The table lists bulk modulus, mean nearest-neighbour distance and Debye temperature for 8 crystals that contain nickel, calculated with CHGNet 0.3.0 in the chgnet package.

| crystal | structure | bulk modulus (GPa) | mean nearest-neighbour distance (Å) | elastic Debye temperature (K) |
|---|---|---|---|---|
| FeNi3 | Cu3Au type | 118.6 | 2.491 | 321 |
| NiCuO4 | Imma | 61.9 | 1.894 | 383 |
| TiNiO3 | R-3 | 147.1 | 1.917 | 513 |
| ScNiSb | half-Heusler | 75.4 | 2.654 | 136 |
| Cs2NiF6 | Fm-3m | 16.1 | 2.122 | 114 |
| CdNiO2 | R-3m | 117.6 | 2.208 | 255 |
| Ba2VNiO6 | P4/mmm | 119.2 | 2.102 | 407 |
| CaNi5 | P6/mmm | 134.5 | 2.490 | 403 |

Of all entries, TiNiO3 has the highest bulk modulus, 147.1 GPa, and Cs2NiF6 the lowest, 16.1 GPa. As a rule, where the Debye temperature is higher, the bulk modulus is higher too. Not every pair follows the rule. The Debye temperature of NiCuO4 is higher than that of CdNiO2, 383 K against 255 K, yet its bulk modulus, 61.9 GPa, is lower than that of CdNiO2, 117.6 GPa.